This table lists the volume per atom and density of 11 elemental crystals, calculated with PBE in VASP.

| crystal | structure | volume per atom (Å³) | density (g/cm³) |
|---|---|---|---|
| Os | Pm-3n | 14.8 | 21.42 |
| W | Pm-3n | 16.4 | 18.61 |
| Re | P6_3mc | 17.6 | 17.60 |
| Ni | Pm-3n | 11.1 | 8.76 |
| Yb | Pm-3m | 39.8 | 7.21 |
| Sn | Immm | 28.1 | 7.03 |
| In | P-3m1 | 27.6 | 6.92 |
| Sn | P6_422 | 33.0 | 5.97 |
| Al | P2/m | 16.8 | 2.67 |
| Ca | C2/m | 42.6 | 1.56 |
| Na | I-43d | 36.9 | 1.03 |

At 42.6 Å³, the volume per atom of Ca is the largest volume per atom here. The smallest volume per atom is that of Ni, at 11.1 Å³. On the whole, a larger volume per atom goes along with a lower density in this table.

Compare Yb with Al. Although the volume per atom of Yb is larger (39.8 Å³ against 16.8 Å³), its density is higher, at 7.21 g/cm³ against 2.67 g/cm³. Yb has the larger volume per atom but is still the denser of the two. Its atoms are heavier on average, at 173.05 u compared with 26.98 u for Al. Because density is mean atomic mass divided by volume per atom, that is enough to put Yb ahead. W and Ni also go against the trend. W has the larger volume per atom (16.4 Å³ against 11.1 Å³), yet its density is higher (18.61 g/cm³ against 8.76 g/cm³). Why is W denser than Ni when its volume per atom is larger? Its mean atomic mass is 183.84 u, against 58.69 u for Ni. Density is that mass divided by the volume per atom, so the heavier atoms decide it.